### Calculated elastic constant C44, elastic constant C11 and Young's modulus of crystals of four elements

In this section I turn to 13 crystals of four elements. Their elastic constant C44, elastic constant C11 and Young's modulus, as listed below, come from calculations with PET-OMat-S that I carried out in UPET 0.3.1. I have included the mean atomic mass for reference. It is taken from the formula, not computed.

| crystal | C44 (GPa) | C11 (GPa) | mean atomic mass (u) | Young's modulus (GPa) |
|---|---|---|---|---|
| Ba2NaLiP2 (P-62m) | 25.6 | 41.51 | 61.1 | 32.62 |
| Pb4TeSe2S (P4/mmm) | 9.6 | 70.88 | 143.3 | 52.18 |
| Be2Cd3TeS4 (I-4m2) | 13.7 | 87.23 | 61.1 | 46.61 |
| GaIn4As3P2 (R3m) | 25.8 | 94.69 | 81.6 | 72.65 |
| Ga3In2As4P (R3m) | 28.3 | 99.43 | 76.9 | 78.60 |
| LaZnFeO4 (R3m) | 58.7 | 168.70 | 46.3 | 115.14 |
| TiAlCoCu (P4mm) | 85.2 | 181.02 | 49.3 | 152.26 |
| ScVInC (P-6m2) | 58.5 | 199.26 | 55.7 | 160.30 |
| YAlGa2N4 (P-42m) | 72.1 | 207.33 | 38.9 | 155.02 |
| MnCrIr6Si8 (R3) | 42.9 | 249.93 | 92.8 | 130.10 |
| TiTaIrMo (F-43m) | 92.9 | 400.94 | 129.2 | 276.85 |
| TiTaVC3 (P3m1) | 203.9 | 517.35 | 52.6 | 454.11 |
| Ta2CrWN2 (P4mm) | 127.9 | 527.11 | 104.3 | 410.56 |

The highest elastic constant C11 in the table belongs to Ta2CrWN2 and the lowest to Ba2NaLiP2. There is a tendency, though not a strict one, for the elastic constant C11 to increase with the Young's modulus. I note an exception in ScVInC and MnCrIr6Si8. Although ScVInC has a higher Young's modulus (160.30 GPa) than MnCrIr6Si8 (130.10 GPa), its elastic constant C11 of 199.26 GPa is lower than the 249.93 GPa found for MnCrIr6Si8. I have separated the 3 crystals that contain tantalum from the rest. Their mean elastic constant C11 is 481.80 GPa, against 140.00 GPa for the others.